Table of change in volume per atom, maximum gap near the Fermi level and distance to the site's neighbours for point defects in crystals that contain boron

The following change in volume per atom, maximum gap near the Fermi level and distance to the site's neighbours of 12 point defects in crystals that contain boron were calculated with tblite at the GFN1-xTB level.

```
crystal,crystal structure,defect,change in volume (%),max. gap near the Fermi level (eV),mean distance to neighbours (Å)
B2PN,P-4m2,"C-doped, cell of 32 atoms",-4.2,2.8,1.63
BAs,zinc blende,"P-doped, cell of 54 atoms",-0.2,1.3,2.01
GaB4P2N3,R3m,"Zn-doped, cell of 40 atoms",-0.2,0.8,2.01
B3As2P,Imm2,"Se-doped, cell of 30 atoms",0.2,1.6,2.08
B6P5N,Cm,6.67% S,0.3,1.4,2.03
B4P3N,P-43m,"Se-doped, cell of 32 atoms",1.0,1.7,2.04
B5As2P3,Imm2,16.7% S,1.3,1.3,2.06
BP,zinc blende,"Ge-doped, cell of 32 atoms",1.3,1.9,2.06
BN,P-6m2,3.12% Au,1.4,1.5,1.84
GaB4P5,Cm,"Se-doped, cell of 30 atoms",1.8,0.5,2.21
B6AsP5,Cm,20% Si,2.6,1.4,2.01
B3PN2,Cm,"Si-doped, cell of 36 atoms",6.2,0.4,1.73
```

The table gives no sign of a systematic relation between change in volume per atom and distance to the site's neighbours.